**Table of degree of spin polarisation near the Fermi level and maximum atomic spin moment, crystals of four elements**

Calculated values of degree of spin polarisation near the Fermi level and maximum atomic spin moment follow for 7 crystals of four elements. Method: LAK. Program: VASP 6.6.1. The input structures had already been relaxed using PBE.

| crystal | structure | degree of spin polarisation (%) | max. spin moment of an atom (μB) |
|---|---|---|---|
| CaFe2PbO6 | P4/mmm | 92 | 3.523 |
| HfV2WSi4 | Pm | 16 | 1.205 |
| NaLiMn2Se4 | Pm | 100 | 4.216 |
| SrCaMn2Bi4 | P4mm | 23 | 4.208 |
| Hf2CoPt3Si4 | P-4m2 | 20 | 1.374 |
| Mn3GaFe3Si | R3m | 22 | 3.169 |
| MnFeCo5Pt | Pmmm | 46 | 3.639 |

The maximum atomic spin moment ranges from 1.205 μB for HfV2WSi4 to 4.216 μB for NaLiMn2Se4. Crystals with a higher degree of spin polarisation near the Fermi level mostly have a larger maximum atomic spin moment as well. An exception: CaFe2PbO6 has a higher degree of spin polarisation near the Fermi level than SrCaMn2Bi4 (92 %, 23 %), but a smaller maximum atomic spin moment (3.523 μB, 4.208 μB). For crystals that contain silicon (3 of them), the average maximum atomic spin moment is 1.916 μB. For the others it is 3.897 μB.